For 16 crystals of space group C2/m that contain silicon, the mean nearest-neighbour distance and shear modulus have been calculated with PET-OMat-S, using UPET. The results are collected in the table below.

```
crystal,mean nearest-neighbour distance (Å),shear modulus (GPa)
ZrSiGe4N8,1.9370,136.39
SiGe4PbN8,1.9557,131.24
SiGe2Sn3N8,2.0016,117.25
Co4RuSi10,2.3020,60.98
Co4NiSi10,2.3104,63.49
Ni7RuSi4,2.3428,73.00
ZrTiCo4Si4,2.3437,86.03
Si,2.3513,51.75
SiSn,2.4975,34.40
SiGePb,2.5270,21.45
TaMnSi4,2.5566,128.40
Pt6SiGe3,2.5780,54.29
VW3Si8,2.5907,154.02
WMoSi4,2.6058,160.33
NbW3Si8,2.6352,153.31
Y2AlSi2Sn,2.7908,41.95
```

Among all entries, the mean nearest-neighbour distance is largest for Y2AlSi2Sn, with 2.7908 Å, and smallest for ZrSiGe4N8, with 1.9370 Å. No clear relation between mean nearest-neighbour distance and shear modulus is apparent in this table.